### Computed densities of states near the Fermi level of some crystals of three elements

Calculations with SCAN in VASP give the densities of states near the Fermi level of the 13 crystals of three elements collected in the table. The calculations use structures that had previously been relaxed with r2SCAN. The column for mean atomic mass is included for comparison. It is fixed by the formula rather than obtained from the calculations.

| crystal | structure | mean atomic mass (u) | DOS within 0.2 eV of the Fermi level (states/eV per atom) |
|---|---|---|---|
| HfTiN | Cmmm | 80 | 0.43 |
| NbMoN2 | Pmma | 54 | 0.44 |
| CaIr2As2 | I4/mmm | 115 | 0.36 |
| TiVSi | P4/nmm | 42 | 0.72 |
| HfMoS4 | Cmmm | 67 | 0.77 |
| Ta5VN3 | Cm | 111 | 0.39 |
| MgCu4Sn | F-43m | 66 | 0.14 |
| Ti4Si3C | Fmmm | 36 | 0.45 |
| InCo4Bi | P-6m2 | 93 | 1.18 |
| Ba2CuTe3 | P-6 | 120 | 0.95 |
| Pt2IN | P-4m2 | 133 | 0.38 |
| LaNi2Si2 | I4/mmm | 62 | 0.74 |
| Nb6AlSn | Pm-3 | 88 | 1.33 |

Ordering the crystals by mean atomic mass does not bring any evident order to their density of states near the Fermi level. The density of states near the Fermi level ranges from 0.14 states/eV per atom for MgCu4Sn to 1.33 states/eV per atom for Nb6AlSn.